# Crystals of space group R-3m that contain nitrogen and their effective electron mass, lattice parameter a and density

So what's in the table: 10 crystals of space group R-3m that contain nitrogen, with effective electron mass, lattice parameter a and density for each, worked out using LAK in VASP.

| crystal | electron mass (mₑ) | a (Å) | density (g/cm³) |
|---|---|---|---|
| GaIn3N4 | 0.1 | 3.2472 | 8.05 |
| In3BN4 | 0.1 | 3.1547 | 7.65 |
| AlIn3N4 | 0.1 | 3.2094 | 7.52 |
| YInN2 | 0.2 | 3.4470 | 6.88 |
| ScInN2 | 0.8 | 3.2856 | 6.32 |
| Sc2Ga2InN5 | 0.5 | 3.1727 | 6.19 |
| Y6ScInN8 | 0.4 | 3.4478 | 5.82 |
| Sc2Al2InN5 | 0.6 | 3.1105 | 5.15 |
| Sc2InB2N5 | 0.3 | 3.0173 | 5.15 |
| Li4BrN | 0.4 | 3.7243 | 2.44 |

Density and effective electron mass mostly pull in opposite directions in this table. One exception is ScInN2 against Sc2InB2N5: ScInN2 has the higher density (6.32 g/cm³ versus 5.15 g/cm³), but its effective electron mass is larger, 0.8 mₑ versus 0.3 mₑ. Of all the crystals listed, GaIn3N4 comes out with the highest density, 8.05 g/cm³, while Li4BrN has the lowest, 2.44 g/cm³.